# Calculated change in volume per atom and distance to the site's neighbours of point defects in crystals that contain cobalt

The change in volume per atom and distance to the site's neighbours of 12 point defects in crystals that contain cobalt were calculated with r2SCAN. The program was the unnamed code. The results are in the table.

\begin{tabular}{lrrrr}
\hline
crystal & crystal structure & defect & change in volume (\%) & mean distance to neighbours (Å) \\
\hline
CoPtO2 & R-3m & Al-doped, cell of 28 atoms & -0.56 & 1.9169 \\
ZrCo6Ge6 & P6/mmm & Si-doped, cell of 39 atoms & -0.50 & 2.3611 \\
Co3NiSi8 & I4/mmm & Fe-doped, cell of 48 atoms & -0.03 & 2.2951 \\
Hf4Co7Ge6 & Im-3m & 7.14\% Ni & 0.44 & 2.5001 \\
TaCo3 & Cu3Au type & Zr-doped, cell of 32 atoms & 0.82 & 2.5896 \\
CoNiSi2 & Pmc2\_1 & As-doped, cell of 32 atoms & 0.82 & 2.4313 \\
ZrCo2Si2 & I4/mmm & Na-doped, cell of 25 atoms & 0.94 & 2.9754 \\
MnCo2Si & Heusler & As-doped, cell of 32 atoms & 0.95 & 2.4401 \\
Al3Co & P4/mmm & Au-doped, cell of 32 atoms & 1.91 & 2.6499 \\
CoNi3Si8 & Cmmm & 6.25\% As & 1.94 & 2.5786 \\
CoSi & P2\_13 & 6.25\% Al & 2.12 & 2.5621 \\
Al2GaCo3 & P4/mmm & Hg-doped, cell of 24 atoms & 2.79 & 2.5646 \\
\hline
\end{tabular}

Na-doped ZrCo2Si2 has the largest distance to the site's neighbours in the table, 2.9754 Å. The smallest distance to the site's neighbours belongs to Al-doped CoPtO2, with 1.9169 Å. The distance to the site's neighbours and the change in volume per atom mostly rise together. A crystal with a larger distance to the site's neighbours usually has a larger change in volume per atom.

The trend has exceptions. One is Na-doped ZrCo2Si2. Its distance to the site's neighbours is 2.9754 Å, above the 2.5621 Å of CoSi with 6.25% Al. But its change in volume per atom, 0.94 %, is smaller than the 2.12 % of CoSi with 6.25% Al. The distance to the site's neighbours of Zr-doped TaCo3 is 2.5896 Å, close to the 2.5646 Å of Hg-doped Al2GaCo3. The change in volume per atom, however, is 0.82 % for Zr-doped TaCo3 and 2.79 % for Hg-doped Al2GaCo3.